Calculated density, volume per atom and formation energy of crystals of space group Imm2 that contain ruthenium

We calculated the density, volume per atom and formation energy of 10 crystals of space group Imm2 that contain ruthenium. The method was r2SCAN, and the program was the unnamed code. The results are in the table. The mean atomic mass came from the formula alone, not from the calculations.

```
crystal         density (g/cm³)  volume per atom (Å³)  mean atomic mass (u)  formation energy (eV/atom)
Al6CoNiRu                  4.55                 15.45                    42                      -0.323
CoNiRuSi6                  5.33                 13.39                    43                      -0.377
NbIrRu2O8                  7.83                 10.88                    51                      -1.557
Ti2RuMoN2                  7.66                 11.59                    53                      -0.868
Ti3Al3Co2IrRu3             8.72                 13.29                    70                      -0.862
CoNiRuGe6                  7.77                 15.54                    73                      -0.060
Ti3Al3CoIr2Ru3             9.87                 13.61                    81                      -0.975
IrRu3                     15.06                 13.66                   124                      -0.047
PtRu3                     14.86                 13.92                   125                       0.060
Ir3Ru                     20.02                 14.05                   169                       0.019
```

A larger volume per atom generally went with a higher formation energy. This was a tendency, not a strict rule. CoNiRuGe6 went against this. Its volume per atom was larger than that of PtRu3 (15.54 Å³ against 13.92 Å³). Yet its formation energy was lower: -0.060 eV/atom against 0.060 eV/atom. Among the crystals that contain nickel, 3 in all, the volume per atom averaged 14.79 Å³. The remaining crystals averaged 13.00 Å³. By volume per atom, Ti3Al3CoIr2Ru3 and IrRu3 were almost twins, with 13.61 Å³ and 13.66 Å³. By formation energy they were not, with -0.975 eV/atom and -0.047 eV/atom. The largest volume per atom belonged to CoNiRuGe6. It came to 15.54 Å³. The smallest belonged to NbIrRu2O8, at 10.88 Å³.